## Computed density, formation energy and volume per atom for crystals of space group Imma

Calculations with MACE-MPA-0, run in MACE, provide the density, formation energy and volume per atom of the 14 crystals of space group Imma below. The mean atomic mass does not come from the calculations. It follows from the formula.

| crystal | density (g/cm³) | formation energy (eV/atom) | mean atomic mass (u) | volume per atom (Å³) |
|---|---|---|---|---|
| AuPd | 15.1 | -0.066 | 152 | 16.69 |
| WMo | 14.7 | -0.003 | 140 | 15.85 |
| WMoN | 13.3 | -0.205 | 98 | 12.22 |
| TiSnSe4 | 5.1 | -0.697 | 80 | 26.03 |
| ScHfAlGa | 7.1 | -0.424 | 80 | 18.64 |
| YCoCu | 7.4 | -0.148 | 70 | 15.87 |
| In2CO | 7.7 | 0.014 | 64 | 13.89 |
| MoSnS4 | 4.3 | -0.431 | 57 | 22.15 |
| MnFe2Co | 8.1 | 0.019 | 56 | 11.63 |
| TaNbO5 | 5.9 | -2.876 | 51 | 14.34 |
| TiCrAgS4 | 4.1 | -0.829 | 48 | 19.64 |
| GaInCuO4 | 6.2 | -1.427 | 45 | 11.97 |
| YAlO3 | 5.2 | -3.434 | 33 | 10.42 |
| Ge2SiN4 | 5.7 | -0.338 | 33 | 9.53 |

As a rule, the formation energy is higher where the density is higher, with some exceptions. Compared with MoSnS4, TaNbO5 has a higher density (5.9 g/cm³ against 4.3 g/cm³) and still a formation energy that is lower (-2.876 eV/atom against -0.431 eV/atom).